## Table of maximum atomic spin moment and maximum gap near the Fermi level for point defects in crystals that contain lithium

The table lists the maximum atomic spin moment and maximum gap near the Fermi level of 7 point defects in crystals that contain lithium. All values were calculated with r2SCAN+D3(BJ) in the unnamed plane-wave code.

| crystal | crystal structure | defect | max. spin moment of an atom (μB) | max. gap near the Fermi level (eV) |
|---|---|---|---|---|
| LiF | rock salt | O-doped, cell of 54 atoms | 0.760 | 8.603 |
| NaLiNb2O6 | R3 | N-doped, cell of 40 atoms | 0.615 | 1.473 |
| LiTaO3 | R3c | Sc-doped, cell of 70 atoms | 0.521 | 3.699 |
| Li2O | antifluorite | P-doped, cell of 48 atoms | 0.395 | 3.723 |
| LiNbO3 | R3c | Ge-doped, cell of 40 atoms | 0.246 | 3.514 |
| LiHO | P4/nmm | Li vacancy, cell of 47 atoms | 0.073 | 5.017 |
| NaLi3H4 | Pm-3m | Na vacancy, cell of 31 atoms | 0.058 | 4.097 |

O-doped LiF has the largest maximum atomic spin moment of the table, 0.760 μB. The Na vacancy in NaLi3H4 has the smallest, 0.058 μB. In this table, the maximum atomic spin moment does not follow the maximum gap near the Fermi level in any clear way.